Effective electron mass, minimum direct gap, density and mean nearest-neighbour distance of crystals that contain titanium

Using the unnamed code with r2SCAN+rVV10, we obtained the effective electron mass, minimum direct gap, density and mean nearest-neighbour distance of 8 crystals that contain titanium, listed below.

| crystal | electron mass (mₑ) | minimum direct gap (eV) | density (g/cm³) | mean nearest-neighbour distance (Å) |
|---|---|---|---|---|
| TiSiS4 (P-4m2) | 1.8 | 1.560 | 2.55 | 2.21 |
| BaHfTi2O7 (Imma) | 0.9 | 3.005 | 6.47 | 2.01 |
| Ba2TiPbO6 (Amm2) | 0.4 | 1.652 | 7.22 | 2.13 |
| Cs2TiBr3Cl3 (R3m) | 2.5 | 1.965 | 3.88 | 2.70 |
| ZrTi2Pb3O9 (P-3m1) | 0.7 | 2.574 | 8.19 | 2.09 |
| TiSnPb2O6 (P4mm) | 0.5 | 2.786 | 8.59 | 2.05 |
| ZrTi2Pb3O9 (Cmmm) | 0.7 | 2.466 | 8.20 | 2.09 |
| Ba2TiPbO6 (P4mm) | 0.4 | 2.046 | 7.29 | 2.14 |

The mean nearest-neighbour distance ranges from 2.01 Å for BaHfTi2O7 to 2.70 Å for Cs2TiBr3Cl3. As a general tendency, the minimum direct gap is smaller in crystals whose mean nearest-neighbour distance is larger. For Cs2TiBr3Cl3 and TiSiS4 the pattern is reversed: Cs2TiBr3Cl3 leads in mean nearest-neighbour distance (2.70 Å against 2.21 Å), yet its minimum direct gap is larger (1.965 eV against 1.560 eV).